**Computed values for crystals that contain scandium: mean nearest-neighbour distance, formation energy and density**

The following data cover 13 crystals that contain scandium. Their mean nearest-neighbour distance, formation energy and density were calculated with SevenNet-0, using SevenNet. The column of mean atomic mass follows directly from each formula rather than from the calculations.

| crystal | structure | mean nearest-neighbour distance (Å) | mean atomic mass (u) | formation energy (eV/atom) | density (g/cm³) |
|---|---|---|---|---|---|
| Y3ScZrHfO10 | Cm | 2.1204 | 46 | -3.54 | 4.99 |
| YScTa2O8 | P2 | 1.9830 | 52 | -3.26 | 6.84 |
| BaSc2HfO6 | P4/mmm | 2.1510 | 50 | -2.91 | 6.34 |
| Sc2AlInO6 | R3 | 1.9965 | 33 | -2.90 | 4.77 |
| ScTa2GaO8 | Cm | 1.9111 | 50 | -2.72 | 6.37 |
| ScTaPb2O6 | P4/mmm | 2.1621 | 74 | -2.36 | 8.85 |
| ScAlBi2O6 | I4/m | 2.0399 | 59 | -2.19 | 8.04 |
| LiScS2 | P3m1 | 2.4385 | 29 | -1.77 | 2.45 |
| Sc3AlN4 | Pm-3m | 2.2108 | 27 | -1.70 | 4.19 |
| Sc3InN4 | C2/c | 2.2512 | 38 | -1.43 | 5.39 |
| Sc2Ga2InN5 | Imm2 | 2.1819 | 41 | -0.73 | 6.16 |
| ScV4N5 | P4/mmm | 1.8534 | 32 | -0.60 | 3.44 |
| ScZn2Ge2 | I4/mmm | 2.5982 | 64 | -0.27 | 6.07 |

There is a general tendency for a higher mean atomic mass to be accompanied by a higher density. The tendency does not hold for ScZn2Ge2 and ScTa2GaO8. Here the crystal with the higher mean atomic mass, ScZn2Ge2 (64 u against 50 u), has the lower density (6.07 g/cm³ against 6.37 g/cm³). With a volume per atom of 17.6 Å³ against 13.1 Å³ for ScTa2GaO8, ScZn2Ge2 ends up the less dense of the pair despite its heavier atoms. Because density is mean atomic mass divided by volume per atom, the extra room accounts for this entirely. The mean density is 7.35 g/cm³ for the 3 crystals that contain tantalum and 5.18 g/cm³ for the remainder. At 8.85 g/cm³, the density of ScTaPb2O6 is the highest in the table. The density of LiScS2, at 2.45 g/cm³, is the lowest.

These results say nothing about whether each crystal can be synthesised, and some of the structures exist only in theory.